This entry recorded the defect formation energy, outward shift of the neighbours and maximum shift of a host atom of 16 point defects in crystals that contain tantalum. All values were calculated at the SevenNet-l3i5 level with SevenNet.

| crystal | crystal structure | defect | defect formation energy (eV) | mean outward shift of neighbours (Å) | max. shift of a host atom (Å) |
|---|---|---|---|---|---|
| TaMo3 | R-3m | Ta vacancy, cell of 31 atoms | 3.06 | -0.1 | 0.109 |
| TaNbN | P31m | N vacancy (site 1 of 2), cell of 26 atoms | 2.73 | 0.0 | 0.044 |
| Li2TaNbO6 | R3 | Li vacancy (site 1 of 2), cell of 39 atoms | 4.65 | 0.1 | 0.140 |
| ZrTaIr2Si2 | Pmn2_1 | Ir vacancy (site 2 of 2), cell of 23 atoms | 2.21 | -0.1 | 0.091 |
| TaMoN | P4/nmm | Mo vacancy, cell of 23 atoms | 2.24 | 0.0 | 0.071 |
| ZrTaN2 | P-6m2 | Ta vacancy, cell of 35 atoms | 3.17 | 0.1 | 0.095 |
| TaWN2 | Imm2 | Ta vacancy, cell of 31 atoms | 1.71 | 0.0 | 0.174 |
| TiTaAl3Ag | Amm2 | Ti-on-Ta antisite, cell of 36 atoms | -0.87 | 0.0 | 0.056 |
| TiTaB4 | P6/mmm | B vacancy, cell of 23 atoms | 1.16 | 0.0 | 0.041 |
| LuYTa2O8 | P2 | Ta vacancy (site 2 of 2), cell of 23 atoms | 15.07 | 0.4 | 1.001 |
| ScTaC2 | R-3m | Ta-on-Sc antisite, cell of 28 atoms | -0.12 | -0.1 | 0.071 |
| HfTi2TaSi8 | Pm | Si vacancy (site 2 of 8), cell of 23 atoms | 1.06 | -0.1 | 0.231 |
| ScTaO4 | Cmmm | Ta-on-Sc antisite, cell of 24 atoms | 3.54 | -0.1 | 0.130 |
| YTaSi2O8 | I-4m2 | O vacancy (site 1 of 2), cell of 35 atoms | 5.29 | -0.3 | 0.356 |
| TaSi4C5 | P3m1 | Si vacancy (site 2 of 4), cell of 39 atoms | 5.80 | 0.2 | 0.226 |
| TaNb3P4 | C2 | Nb-on-Ta antisite, cell of 32 atoms | -0.12 | 0.0 | 0.016 |

A larger maximum shift of a host atom mostly went together with a higher defect formation energy. Compared with the Ta vacancy in ZrTaN2, the Si vacancy in HfTi2TaSi8 had a larger maximum shift of a host atom, 0.231 Å against 0.095 Å, but a lower defect formation energy, 1.06 eV against 3.17 eV, contrary to the tendency. The Ta vacancy in TaWN2 and the Ta vacancy in TaMo3 likewise did not follow the tendency: with 0.174 Å against 0.109 Å, the Ta vacancy in TaWN2 had the larger maximum shift of a host atom, while its defect formation energy was lower, at 1.71 eV against 3.06 eV for the Ta vacancy in TaMo3. The 4 crystals that contain oxygen had a mean defect formation energy of 7.14 eV, the others a mean of 1.84 eV. The energies listed were for neutral defects, where atoms were exchanged with the pure elements.